Computed maximum atomic spin moment and maximum gap near the Fermi level for a set of point defects in crystals that contain nickel

The following table reports the maximum atomic spin moment and maximum gap near the Fermi level of 6 point defects in crystals that contain nickel. All values were computed at the r2SCAN level with VASP 6.6.1. These calculations were performed on structures relaxed earlier with PBE.

| crystal | crystal structure | defect | max. spin moment of an atom (μB) | max. gap near the Fermi level (eV) |
|---|---|---|---|---|
| Ga2NiS4 | – | Mn-doped, sheet, cell of 28 atoms | 4.262 | 0.7 |
| MnNiO3 | R-3 | 25% Mg | 3.063 | 0.8 |
| K2NiF4 | I4/mmm | Ni vacancy, cell of 27 atoms | 1.719 | 1.7 |
| Sr2NiTeO6 | I4/m | H interstitial, cell of 31 atoms | 1.594 | 1.0 |
| RbNiCl3 | P6_3/mmc | Rb vacancy, cell of 29 atoms | 1.483 | 2.0 |
| MgNiO2 | R-3m | Ni vacancy, cell of 27 atoms | 1.464 | 2.1 |

For most of the crystals, a larger maximum atomic spin moment goes together with a smaller maximum gap near the Fermi level. One departure from the trend involves the Ni vacancy in K2NiF4 and the H interstitial in Sr2NiTeO6: the Ni vacancy in K2NiF4 has the larger maximum atomic spin moment of the two (1.719 μB versus 1.594 μB) but the larger maximum gap near the Fermi level (1.7 eV versus 1.0 eV).